Calculated distance to the site's neighbours and gap between filled and empty levels of point defects in crystals that contain oxygen

Below are the distance to the site's neighbours and gap between filled and empty levels of 11 point defects in crystals that contain oxygen. None of these numbers comes from experiment. They were all calculated in VASP 6.6.1 at the PBEsol level.

```
crystal    crystal structure                                                              defect  mean distance to neighbours (Å)  gap between filled and empty levels (eV)
NaHO                    Pbcm                                          Li-doped, cell of 24 atoms                            2.406                                      3.45
BaTiO3                   R3m  Sn-doped, −3% biaxial strain in the (0001) plane, cell of 35 atoms                            2.043                                      2.09
Li2BiAsO6                 R3                                           P-doped, cell of 40 atoms                            1.740                                      1.50
ZnSnO3                   R3c                                          Si-doped, cell of 40 atoms                            1.858                                      1.26
Zr3HfO8                 Pmm2                                                             6.25% N                            2.124                                      1.06
SiGeO4               P-42_1m                                                             6.25% N                            1.866                                      0.33
ZnAl2O4               spinel                                                            12.5% Ga                            1.927                                      0.00
CaCr2O4               spinel                                          Cd-doped, cell of 28 atoms                            2.300                                      0.00
ScAlBi2O6                R-3                                          Pb-doped, cell of 40 atoms                            2.467                                      0.00
SiGe3O8                 Pmmm                                          Ga-doped, cell of 48 atoms                            1.925                                      0.00
MgZnO2                  P3m1                                                            12.5% Ga                            1.903                                      0.00
```

Now compare distance to the site's neighbours and gap between filled and empty levels. In this table there is no clear relation between them.